This table holds calculated Young's modulus, Debye temperature and density for 16 crystals of space group Cm. The method is PET-OMat-S, the program UPET.

| crystal | Young's modulus (GPa) | elastic Debye temperature (K) | density (g/cm³) |
|---|---|---|---|
| Nb3VC2N2 | 419 | 712.94 | 7.29 |
| Sc3AlIn2N6 | 279 | 649.26 | 5.70 |
| YScInN3 | 247 | 567.96 | 6.13 |
| ScGa5N6 | 220 | 575.80 | 5.40 |
| AlB3AsN3 | 193 | 705.82 | 3.44 |
| Al2Co4SiGe3 | 182 | 455.12 | 6.65 |
| Co3Ni3Pd4 | 153 | 338.74 | 10.12 |
| Al2Ga3As4P | 101 | 357.85 | 4.27 |
| Si2Ge3Sn | 100 | 341.30 | 4.46 |
| AlGa4InAs5P | 91 | 317.49 | 4.73 |
| Al2Ga3Sb4P | 76 | 279.25 | 4.62 |
| Ga3In2SbAs4 | 74 | 260.63 | 5.24 |
| AlIn4As5 | 71 | 254.88 | 5.04 |
| Sc2FeBiO6 | 62 | 302.40 | 4.16 |
| Zn4CdTe2Se2S | 59 | 234.23 | 5.16 |
| Al3InBi3As | 55 | 200.75 | 5.78 |

Young's modulus and Debye temperature tend to rise together, with a higher Young's modulus mostly paired with a higher Debye temperature. Against this tendency, YScInN3 has a higher Young's modulus than AlB3AsN3 (247 GPa against 193 GPa) and yet a lower Debye temperature (567.96 K against 705.82 K). One more counterexample is given by Ga3In2SbAs4 and Sc2FeBiO6. The Young's modulus of Ga3In2SbAs4, 74 GPa, is higher than the 62 GPa of Sc2FeBiO6, yet the Debye temperature of Ga3In2SbAs4, 260.63 K, is lower than the 302.40 K of Sc2FeBiO6. Of all entries, Nb3VC2N2 has the highest Young's modulus (419 GPa) and Al3InBi3As the lowest (55 GPa).